Densities of states near the Fermi level of crystals that contain vanadium

For 11 crystals that contain vanadium, the densities of states near the Fermi level below were calculated with LAK using VASP 6.6.1. The crystal structures were relaxed beforehand with PBE. Mean atomic mass is derived from composition and is not a calculated result.

\begin{tabular}{lrrr}
\hline
crystal & structure & DOS within 0.2 eV of the Fermi level (states/eV per atom) & mean atomic mass (u) \\
\hline
VMoCl2F6 & Fm-3m & 1.45 & 33.2 \\
VCoO4 & Cmmm & 0.30 & 29.0 \\
V4C & Pm-3m & 1.12 & 43.2 \\
Li2VOsO6 & R3 & 0.55 & 35.1 \\
HfV2SiC2 & P3m1 & 0.55 & 55.4 \\
VMoB2 & I4\_1md & 0.40 & 42.1 \\
VNi2 & Immm & 0.84 & 56.1 \\
Ta3VMoC5 & R3m & 0.42 & 75.0 \\
BaV2PbSe6 & P-6m2 & 0.42 & 92.0 \\
HfVO4 & I-4m2 & 0.61 & 48.9 \\
VNi3Si3Ge & Pm & 0.46 & 48.0 \\
\hline
\end{tabular}

The density of states near the Fermi level ranges from 0.30 states/eV per atom for VCoO4 to 1.45 states/eV per atom for VMoCl2F6. No clear link between density of states near the Fermi level and mean atomic mass appears here.

Whether each of these crystals can be made is not settled by such calculations, and some are known only on paper.